Table of net spin moments per atom for crystals that contain nitrogen

We calculated the net spin moments per atom of 9 crystals that contain nitrogen with PBEsol. The calculations were run in SIESTA 5.4.2, and the results are collected in the table below. The crystal structures were relaxed beforehand with PBE, a different method from the one used for the values here. The mean atomic mass listed here follows from the formula alone and is not an output of the calculations.

| crystal | mean atomic mass (u) | net moment per atom (μB) |
|---|---|---|
| Ti2Cr2MoN5 (R3m) | 36.57 | 0.448 |
| ZrTiCrN3 (Imm2) | 38.85 | 0.366 |
| Cr2MoN3 (P-62c) | 40.33 | 0.187 |
| NbCrN2 (P3m1) | 43.23 | 0.365 |
| HfTi2Cr2N5 (R3m) | 44.83 | 0.421 |
| Mn3CuN (P-4m2) | 48.47 | 0.000 |
| Mn3AgN (P-4m2) | 57.34 | 0.000 |
| Cd2Co3Cu3N2 (P-4m2) | 62.03 | 0.220 |
| Hf2TiCrN4 (P2/m) | 64.11 | 0.000 |

Of the crystals listed, 6 contain chromium. Their mean net spin moment per atom is 0.298 μB, while that of the others is 0.073 μB. The mean atomic mass and the net spin moment per atom tend to run in opposite directions here. Where the mean atomic mass is higher, the net spin moment per atom is mostly smaller. HfTi2Cr2N5 and Cr2MoN3 show an exception. The mean atomic mass is higher for HfTi2Cr2N5 (44.83 u, against 40.33 u for Cr2MoN3), yet the net spin moment per atom of HfTi2Cr2N5 is larger: 0.421 μB against 0.187 μB.